## Calculated band gap and volume per atom of crystals that contain phosphorus

Calculated values of band gap and volume per atom are given below for 11 crystals that contain phosphorus. All were obtained with r2SCAN using VASP.

| crystal | structure | band gap (eV) | volume per atom (Å³) |
|---|---|---|---|
| Ti3Ag2P6TeO24 | R3 | 2.3 | 13.09 |
| CaLiP | P-62m | 1.8 | 19.43 |
| Al8In2Sb4AsP5 | Cm | 0.8 | 24.97 |
| AlGa4P4N | R3m | 0.6 | 18.22 |
| KPb2PCl2 | P-6m2 | 0.5 | 28.95 |
| LiYCu2P2 | P-3m1 | 0.0 | 14.96 |
| CrMoP2 | P-3m1 | 0.0 | 13.36 |
| Co2PBr | P-6m2 | 0.0 | 14.22 |
| SiP2C | P2_1 | 0.0 | 14.42 |
| LaYP2 | P4/mmm | 0.0 | 25.49 |
| In5Sb2As2P | R3m | 0.0 | 30.55 |

The largest volume per atom in the table is found for In5Sb2As2P (30.55 Å³), the smallest for Ti3Ag2P6TeO24 (13.09 Å³). No systematic connection is found between the volume per atom and the band gap of the crystals listed. Whether each of these crystals can actually be made is not shown by such calculations, and some are known only on paper.